## Defect formation energy and density of states near the Fermi level of point defects in crystals that contain phosphorus

This table contains 12 point defects in crystals that contain phosphorus with their defect formation energy and density of states near the Fermi level, calculated with PBE in VASP.

| crystal | crystal structure | defect | defect formation energy (eV) | DOS within 0.4 eV of the Fermi level (states/eV per atom) |
|---|---|---|---|---|
| YPbPSe | P4/mmm | P-on-Se antisite, cell of 32 atoms | 1.189 | 0.149 |
| AlGaSbP | R3m | Sb-on-Ga antisite, cell of 28 atoms | 1.398 | 0.071 |
| Ru2SbP | Pmn2_1 | P interstitial, cell of 33 atoms | 1.692 | 0.506 |
| Ga4SbAs2P | P3m1 | As-on-Ga antisite (next to 3 As and 1 P), cell of 32 atoms | 1.842 | 0.132 |
| TaNb3P4 | Pm | Ta vacancy, cell of 31 atoms | 2.112 | 0.607 |
| Ga4Sb3P | P-43m | Sb vacancy, cell of 31 atoms | 2.442 | 0.170 |
| TaP2 | I4/mmm | Ta-on-P antisite, cell of 27 atoms | 2.723 | 0.421 |
| TaWMo2P4 | Cm | P vacancy (next to 3 Mo and 3 W), cell of 23 atoms | 3.136 | 0.550 |
| LaRu2P2 | I4/mmm | Ru-on-La antisite, cell of 25 atoms | 3.705 | 0.442 |
| Nb2AsP | Imm2 | As vacancy, cell of 35 atoms | 3.727 | 0.408 |
| Al3PN2 | P3m1 | N vacancy (site 1 of 4), cell of 35 atoms | 5.186 | 0.148 |
| Ta2AsP | Imm2 | Ta interstitial, cell of 37 atoms | 6.900 | 0.305 |

No clear dependence of density of states near the Fermi level on defect formation energy is apparent in these data. Defect formation energy: maximum 6.900 eV for the Ta interstitial in Ta2AsP, minimum 1.189 eV for the P-on-Se antisite in YPbPSe. For the 4 entries that contain antimony, the mean defect formation energy is 1.844 eV. It is 3.585 eV for all other entries.